**Results for crystals that contain phosphorus: formation energy and mean nearest-neighbour distance**

This table covers 13 crystals that contain phosphorus. For each it gives formation energy and mean nearest-neighbour distance, as calculated with PET-OMat-S using UPET 0.3.1.

```
crystal       structure  formation energy (eV/atom)  mean nearest-neighbour distance (Å)
K3P            P6_3/mmc                      -0.227                               3.3247
Y3Sc3FeSbP           Pm                      -0.643                               2.8098
In5Sb4P             R3m                      -0.103                               2.7818
In4Sb3P            Amm2                      -0.107                               2.7333
In4SbAs2P          Amm2                      -0.174                               2.6577
SrLiIn3P4         P-43m                      -0.431                               2.5985
Al5GaSb3As2P         Pm                      -0.283                               2.5254
Ga2SbP            P-4m2                      -0.212                               2.4976
Al2Ga2InP5        I-4m2                      -0.452                               2.4075
RuMoP             P-62m                      -0.489                               2.3479
InBP2             P-3m1                       0.282                               2.3415
In4PN3             P3m1                       0.081                               2.2321
W2PN3                Cm                      -0.192                               1.7396
```

The formation energy is highest for InBP2 (0.282 eV/atom) and lowest for Y3Sc3FeSbP (-0.643 eV/atom). No clear link between formation energy and mean nearest-neighbour distance appears in these data.